To get a feel for how such data can be read, we start from a table of 12 crystals of space group P-6m2 that contain arsenic. Their elastic constant C13 and density were calculated with PET-OMat-S in UPET. The mean atomic mass is listed only for comparison, since it can be found from the formula without any calculation.

| crystal | C13 (GPa) | density (g/cm³) | mean atomic mass (u) |
|---|---|---|---|
| K6AsP | 4.2 | 1.9 | 43 |
| KTiAsCl2 | 14.3 | 2.7 | 47 |
| SrLiAs | 10.1 | 3.8 | 56 |
| Ti2AlAs3 | 82.2 | 5.3 | 58 |
| Mn2AlAs3 | 62.0 | 5.9 | 60 |
| KSnAsCl2 | 8.5 | 3.0 | 61 |
| KHfAsCl2 | 15.6 | 3.9 | 73 |
| Rb6AsP | 4.5 | 2.9 | 77 |
| Ni2SbAs | 95.0 | 8.1 | 79 |
| Lu2AlAs3 | 41.4 | 7.5 | 100 |
| Sr2AgPtAs2 | 28.2 | 7.0 | 105 |
| Cs6AsP | 3.8 | 3.8 | 113 |

Reading down the column, we find that the elastic constant C13 is highest for Ni2SbAs, at 95.0 GPa, and lowest for Cs6AsP, at 3.8 GPa. The elastic constant C13 and the density generally go up together here: where the elastic constant C13 is higher, the density is usually higher too. Not every pair follows the trend, however. KTiAsCl2 has a higher elastic constant C13 than Cs6AsP, with 14.3 GPa compared with 3.8 GPa, but its density of 2.7 g/cm³ is lower than the 3.8 g/cm³ of Cs6AsP. If we separate the crystals that contain aluminium from the others, we find a mean elastic constant C13 of 61.9 GPa for these 3 and 20.5 GPa for the remaining ones.